What follows are 13 films that contain oxygen with their band gap, ionisation energy and electron affinity. Every value comes from our own PBE0 calculations in the unnamed code. Before these calculations, all structures had been relaxed with PBE.

```
crystal,crystal structure,film,band gap (eV),ionisation energy (eV),electron affinity (eV)
ScPO4(100),I-4,5.7 Å,7.3,9.35,2.0
MgTiO3(11-20),R-3,10.2 Å,5.3,8.28,3.0
V2Cd2O7(110),C2/m,11.1 Å,4.9,8.65,3.7
SrCaTi2O6(100),I-42m,10.9 Å,4.9,7.60,2.7
Sr2TiSnO6(100),I4/m,8.5 Å,4.6,7.53,2.9
MgAlInO4(11-20),R3m,6.6 Å,4.0,7.22,3.2
ScAl2InO6(010),P2_1/c,7.7 Å,3.8,7.30,3.5
MgGeO3(001),C2/m,22.9 Å,3.8,7.79,4.0
ZrTi3O8(010),Cmmm,10.0 Å,3.8,8.58,4.8
MgCoO2(100),Pmn2_1,9.8 Å,3.7,6.09,2.4
FeSiO3(001),C2/c,5.0 Å,2.6,6.54,3.9
ZnCd3O4(010),C2/m,4.9 Å,1.7,5.83,4.2
Mg2CdO3(10-10),P-3m1,10.8 Å,1.4,4.52,3.1
```

Where the ionisation energy is higher, the band gap is usually larger too. Take ZrTi3O8(010) (ionisation energy 8.58 eV, band gap 3.8 eV) and SrCaTi2O6(100) (ionisation energy 7.60 eV, band gap 4.9 eV). The first has the higher ionisation energy, but its band gap is smaller, which goes against the trend.